### Memo on volume per atom and maximum atomic spin moment of crystals that contain nickel

This memo covers 12 crystals that contain nickel. For each one the table gives the volume per atom and maximum atomic spin moment, calculated with PBE+U in VASP.

```
crystal     structure  volume per atom (Å³)  max. spin moment of an atom (μB)
Rb3FeNi2F9   P6_3/mmc                 15.13                              3.77
NaNiCu2F7        C2/c                 12.35                              1.82
Ni2SiO5        Cmc2_1                 11.71                              1.49
VCdNiO4          Cmcm                 13.17                              1.75
Ca2VNiO6        Fm-3m                 11.22                              1.54
Y4Ni3O10       I4/mmm                 11.28                              1.49
RbNaNiO2         C2/m                 17.17                              1.60
Mn3NiSiO7        P6_3                 11.06                              4.30
Na3CoNi4O8       C2/m                  9.86                              1.75
Ca3NiBiO6        C2/c                 14.71                              0.99
Sr4Ni2O7         Cmce                 14.25                              1.31
V2MnNi2O8        Cmce                 11.57                              4.55
```

The maximum atomic spin moment ranges from 0.99 μB for Ca3NiBiO6 to 4.55 μB for V2MnNi2O8. There is no consistent pattern linking maximum atomic spin moment to volume per atom among these entries.